**Computed elastic constant C12 and maximum zone-centre phonon frequency without LO shift for crystals that contain tantalum**

Listed here are 8 crystals that contain tantalum together with their elastic constant C12 and maximum zone-centre phonon frequency without LO shift, which were computed with PET-OMAD-S using UPET 0.3.1.

```
crystal            C12 (GPa)  max. phonon at Γ, no LO shift (cm⁻¹)
TaMo4CN4 (P-6m2)         201                                   649
Hf3Ta2Nb2N7 (R3m)        147                                   597
TiTaCu2 (P-6m2)          176                                   234
Li2TaNbSe6 (R-3)           7                                   315
TaAlRu2 (P4/mmm)         156                                   366
TaGaNi2 (Heusler)        192                                   198
Ta2Al5Pt (P4/mmm)        155                                   336
TaVN (P3m1)              141                                   603
```

The values give no clear sign that the elastic constant C12 depends on the maximum zone-centre phonon frequency without LO shift here. Taken separately, the 3 crystals that contain nitrogen average 616 cm⁻¹ in maximum zone-centre phonon frequency without LO shift, and the rest average 290 cm⁻¹.